### Table of point defects in crystals that contain bismuth with distance to the site's neighbours and change in volume per atom

Here are 8 point defects in crystals that contain bismuth with their distance to the site's neighbours and change in volume per atom. These values come from PBEsol calculations run in VASP.

```
crystal     crystal structure                                            defect  mean distance to neighbours (Å)  change in volume (%)
Na3Bi                   Fm-3m                        Sb-doped, cell of 32 atoms                           3.2498                  −0.7
Bi                       R-3m                                          6.25% Pb                           3.1117                  −0.8
Bi3Sb                     R3m  25% Ge, +1.5% biaxial strain in the (0001) plane                           3.1079                  −1.1
BaMg2Bi2                P-3m1                        Se-doped, cell of 30 atoms                           2.8317                  −1.2
PtBi                NiAs type                                          6.25% Sn                           2.7757                  −0.8
Sc2Ni2BiSb                R3m                        Pt-doped, cell of 24 atoms                           2.7111                   1.9
AlGaBiAs           I2_12_12_1     25% Si, +2% biaxial strain in the (001) plane                           2.5753                  −0.7
NiBi                NiAs type                        As-doped, cell of 32 atoms                           2.4924                  −1.6
```

Of all the entries, As-doped NiBi has the smallest distance to the site's neighbours (2.4924 Å), while Sb-doped Na3Bi has the largest (3.2498 Å). Change in volume per atom and distance to the site's neighbours don't seem to be connected in any obvious way here.